### Calculated mean nearest-neighbour distance, longitudinal speed of sound, Poisson's ratio and bulk modulus for crystals of space group I4_1md

The mean nearest-neighbour distance, longitudinal speed of sound, Poisson's ratio and bulk modulus below were calculated for 9 crystals of space group I4_1md with PBE, using VASP 6.6.1.

```
crystal  mean nearest-neighbour distance (Å)  longitudinal speed of sound (km/s)  Poisson's ratio  bulk modulus (GPa)
NbN                                   2.2241                                 8.8           0.2027               314.0
B2TeS2                                2.0077                                 6.0           0.1557                67.3
TaSi                                  2.5818                                 4.7           0.3777               168.7
NbAs                                  2.6307                                 5.9           0.2828               162.6
TaP                                   2.5332                                 5.7           0.2572               205.4
NbP                                   2.5402                                 7.2           0.2638               188.7
TaAs                                  2.6247                                 5.0           0.2730               176.2
Ba2Te3                                3.1964                                 2.6           0.3329                24.3
Ba2S3                                 2.7283                                 3.5           0.3306                32.8
```

The mean nearest-neighbour distance ranges from 2.0077 Å for B2TeS2 to 3.1964 Å for Ba2Te3. Where the mean nearest-neighbour distance is larger, the Poisson's ratio is usually higher too. Not all crystals follow this. NbAs has a larger mean nearest-neighbour distance than TaSi (2.6307 Å against 2.5818 Å) but a lower Poisson's ratio (0.2828 against 0.3777).